Below are calculated values of the Debye temperature, minimum direct gap and volume per atom for 6 crystals of space group Pnma, obtained with PBE in the unnamed code.

<table>
<tr><th>crystal</th><th>elastic Debye temperature (K)</th><th>minimum direct gap (eV)</th><th>volume per atom (Å³)</th></tr>
<tr><td>SrMgO2</td><td>443.5</td><td>3.52</td><td>14.175</td></tr>
<tr><td>YCoO3</td><td>588.1</td><td>0.35</td><td>10.475</td></tr>
<tr><td>ScHO2</td><td>648.6</td><td>4.67</td><td>10.096</td></tr>
<tr><td>GaHO2</td><td>614.9</td><td>3.34</td><td>8.546</td></tr>
<tr><td>CrHO2</td><td>728.9</td><td>1.50</td><td>8.296</td></tr>
<tr><td>AlHO2</td><td>967.8</td><td>5.53</td><td>7.589</td></tr>
</table>

AlHO2 stands out with the highest Debye temperature, 967.8 K, whereas the lowest value, 443.5 K, is found for SrMgO2. The Debye temperature tends to run against the volume per atom, being lower for most crystals whose volume per atom is larger. ScHO2 and GaHO2 go against this tendency: with a volume per atom of 10.096 Å³, ScHO2 exceeds GaHO2 (8.546 Å³) in this respect, yet its Debye temperature, 648.6 K, is higher than that of GaHO2, 614.9 K.